# Computed outward shift of the neighbours, defect formation energy and maximum shift of a host atom for point defects in crystals that contain oxygen

All values in the table were calculated with SevenNet-l3i5 in SevenNet and give the outward shift of the neighbours, defect formation energy and maximum shift of a host atom of 9 point defects in crystals that contain oxygen.

```
crystal    crystal structure                                               defect  mean outward shift of neighbours (Å)  defect formation energy (eV)  max. shift of a host atom (Å)
Bi13O20                  I23           Bi vacancy (4-fold site), cell of 32 atoms                                 0.820                          5.02                            0.8
Zr3HfO8                 Amm2           Zr vacancy (site 2 of 2), cell of 23 atoms                                 0.298                         15.59                            0.3
ZrHf3O8                I-42m    Zr-on-Hf antisite (site 1 of 2), cell of 24 atoms                                 0.032                          0.61                            0.0
GeSnO4                  Cmmm  O vacancy (next to 2 Ge and 1 Sn), cell of 23 atoms                                -0.177                          3.44                            0.8
ZrO2                P4_2/nmc                         Zr vacancy, cell of 23 atoms                                 0.095                          5.92                            0.4
GaInO3                   R3c                         Ga vacancy, cell of 39 atoms                                 0.178                          8.32                            0.2
TiSiN2O                   Cc                  Si-on-Ti antisite, cell of 40 atoms                                -0.156                          0.79                            0.2
SiGeO4                  Cmmm  O vacancy (next to 1 Ge and 2 Si), cell of 23 atoms                                -0.165                          4.38                            0.7
Zr2HfSiO8                I-4            O vacancy (3-fold site), cell of 23 atoms                                -0.044                          6.33                            0.2
```

For the 3 crystals that contain hafnium, the mean maximum shift of a host atom is 0.2 Å, compared with 0.5 Å for the rest. In this set, the maximum shift of a host atom does not follow the defect formation energy in any clear way.

Defect energies are for neutral defects, with atoms exchanged with the pure elements.